**Table of electronic permittivity, band gap, mean nearest-neighbour distance and minimum optical phonon frequency for crystals of four elements**

The electronic permittivity, band gap, mean nearest-neighbour distance and minimum optical phonon frequency of 13 crystals of four elements follow. They were calculated with VASP 6.6.1, using LDA.

\begin{tabular}{lrrrrr}
\hline
crystal & structure & electronic relative permittivity & band gap (eV) & mean nearest-neighbour distance (Å) & min. optical phonon at Γ (cm⁻¹) \\
\hline
CaMgSi2O6 & C2/c & 3.06 & 5.2 & 1.7248 & 118.6 \\
CaZnSi2O6 & C2/c & 3.30 & 4.2 & 1.7261 & 111.4 \\
ZrHf2TiO8 & P-42m & 5.67 & 3.4 & 1.9768 & 109.9 \\
Ba2TiSnO6 & Fm-3m & 5.27 & 3.1 & 2.1475 & 129.3 \\
Be3CdSe3S & R3m & 6.38 & 2.5 & 2.2183 & 85.7 \\
SrCaTi2O6 & I-42m & 6.38 & 2.2 & 2.0401 & -77.4 \\
Li2HfMoO6 & R-3 & 6.19 & 2.2 & 1.9259 & 110.4 \\
BaCaTi2O6 & I-42m & 6.55 & 2.0 & 2.0756 & -90.1 \\
K2TaNbO6 & Fm-3m & 5.95 & 1.8 & 2.1426 & -29.8 \\
BaSrTi2O6 & Fm-3m & 6.59 & 1.8 & 2.1165 & -73.3 \\
ZrTiGe2O6 & P4mm & 6.52 & 1.4 & 1.9679 & -181.6 \\
Sc2Al3GaN6 & P3m1 & 7.50 & 0.9 & 2.0772 & 105.2 \\
ZrTiSn2O6 & P4mm & 7.15 & 0.8 & 2.0166 & -74.6 \\
\hline
\end{tabular}

The electronic permittivity and the minimum optical phonon frequency tend to move in opposite directions. A higher electronic permittivity usually comes with a lower minimum optical phonon frequency. Not every pair fits. For Sc2Al3GaN6 the electronic permittivity is 7.50 and the minimum optical phonon frequency is 105.2 cm⁻¹. For SrCaTi2O6 they are 6.38 and -77.4 cm⁻¹. The minimum optical phonon frequency of Sc2Al3GaN6 is higher, although its electronic permittivity is higher. Crystals that contain titanium: 7 entries, mean minimum optical phonon frequency -36.8 cm⁻¹. All others: mean minimum optical phonon frequency 83.6 cm⁻¹.

Expect the LDA band gaps to be smaller than measured values. Read the negative entries as imaginary frequencies. They show that the structure is not stable in this form. These calculations do not show whether all of these crystals can be made. Some exist only on paper.